### Results for point defects in crystals that contain silicon: maximum atomic spin moment and maximum gap near the Fermi level

We calculate the maximum atomic spin moment and maximum gap near the Fermi level of 15 point defects in crystals that contain silicon with PBEsol, using SIESTA, and collect the values in the table below. The calculations start from crystal structures relaxed with r2SCAN.

```
crystal    crystal structure                             defect  max. spin moment of an atom (μB)  max. gap near the Fermi level (eV)
SiO2                P4_12_12                           12.5% Fe                              3.12                               2.450
SiC              zinc blende          V-doped, cell of 54 atoms                              0.83                               1.229
Zr3SiO8                P-43m       Zr vacancy, cell of 47 atoms                              0.68                               3.195
Cs2SiF6                Fm-3m  Cu interstitial, cell of 37 atoms                              0.57                               2.308
SnSiO4                  Cmmm       Si vacancy, cell of 23 atoms                              0.55                               2.079
Si3Ge3N8                  P3         Ga-doped, cell of 28 atoms                              0.54                               3.509
ScInSi2O7                 C2  Sc interstitial, cell of 34 atoms                              0.41                               2.077
Si3Sn3N8                  Pm          B-doped, cell of 28 atoms                              0.25                               1.479
Mg2SiO4                P-3m1         Sb-doped, cell of 42 atoms                              0.25                               2.347
SiCO4                   P2_1         Al-doped, cell of 24 atoms                              0.19                               5.977
Zr3Si3N8                  R3         Ge-doped, cell of 28 atoms                              0.17                               0.603
ZnSiN2                 I-42d         Li-doped, cell of 32 atoms                              0.17                               3.181
Al2SiO5                 Pnma         Zn-doped, cell of 32 atoms                              0.16                               4.713
Zn2SiO4                I-42d         In-doped, cell of 28 atoms                              0.15                               2.219
SiS2                   I-42d         Cu-doped, cell of 24 atoms                              0.14                               2.539
```

Comparing the maximum atomic spin moment with the maximum gap near the Fermi level, we see no consistent pattern in this table.